The table below lists the volume per atom, density and formation energy of 14 crystals that contain arsenic, calculated with PBEsol in VASP. Unlike the other columns, the mean atomic mass is not obtained from the calculations but from the composition.

| crystal | volume per atom (Å³) | mean atomic mass (u) | density (g/cm³) | formation energy (eV/atom) |
|---|---|---|---|---|
| Al2Ga5As4P3 (R3m) | 21.63 | 57 | 4.361 | −0.3829 |
| Al5InSbAs5 (Pm) | 24.73 | 62 | 4.175 | −0.3176 |
| Al3GaSb3As (Cm) | 27.51 | 74 | 4.459 | −0.1644 |
| AlIn4As4N (Cm) | 23.54 | 80 | 5.642 | −0.1469 |
| Al4GaAs2P3 (P1) | 21.34 | 42 | 3.272 | −0.4818 |
| TaNb4As5 (C2/m) | 17.86 | 93 | 8.621 | −0.3212 |
| GaAlAs2 (Pm) | 22.81 | 62 | 4.488 | −0.3634 |
| Ga4As2PN (Aem2) | 18.58 | 59 | 5.291 | −0.3062 |
| TaNbAsP (Cm) | 16.31 | 95 | 9.669 | −0.8621 |
| B4SbAs5 (R3m) | 16.10 | 54 | 5.566 | 0.0644 |
| Al3InSbAsP2 (Pm) | 24.32 | 57 | 3.878 | −0.2976 |
| LaPt2GeAs (Pmm2) | 19.17 | 135 | 11.721 | −0.9738 |
| VMnAs2Br2 (Pm) | 20.12 | 69 | 5.717 | −0.3141 |
| TaNb2VAs2P2 (Pmn2_1) | 15.70 | 79 | 8.321 | −0.8327 |

Al3GaSb3As shows the largest volume per atom, 27.51 Å³, whereas TaNb2VAs2P2 shows the smallest, 15.70 Å³. On the whole, the density is lower where the volume per atom is larger, though the tendency is not strict.

Comparing Al3GaSb3As with Al4GaAs2P3 gives a counterexample. The volume per atom is larger for Al3GaSb3As (27.51 Å³ against 21.34 Å³), while the density is higher (4.459 g/cm³ against 3.272 g/cm³). Density follows from the mean atomic mass and the volume per atom. For Al3GaSb3As the heavier atoms, at 74 u on average against 42 u for Al4GaAs2P3, more than compensate for its larger volume per atom, so Al3GaSb3As is the denser. The comparison of LaPt2GeAs with B4SbAs5 gives one more exception. LaPt2GeAs has the larger volume per atom (19.17 Å³, against 16.10 Å³ for B4SbAs5), while its density of 11.721 g/cm³ is nonetheless higher than the 5.566 g/cm³ found for B4SbAs5. Although LaPt2GeAs has the larger volume per atom, it is the denser of the two because its atoms are heavier on average: the mean atomic mass is 135 u for LaPt2GeAs against 54 u for B4SbAs5. TaNbAsP and B4SbAs5 have nearly the same volume per atom (16.31 Å³ and 16.10 Å³) but clearly different values of the density (9.669 g/cm³ and 5.566 g/cm³). Of the crystals in the table, 7 contain aluminium. Their mean volume per atom is 23.70 Å³, while that of the other crystals is 17.69 Å³.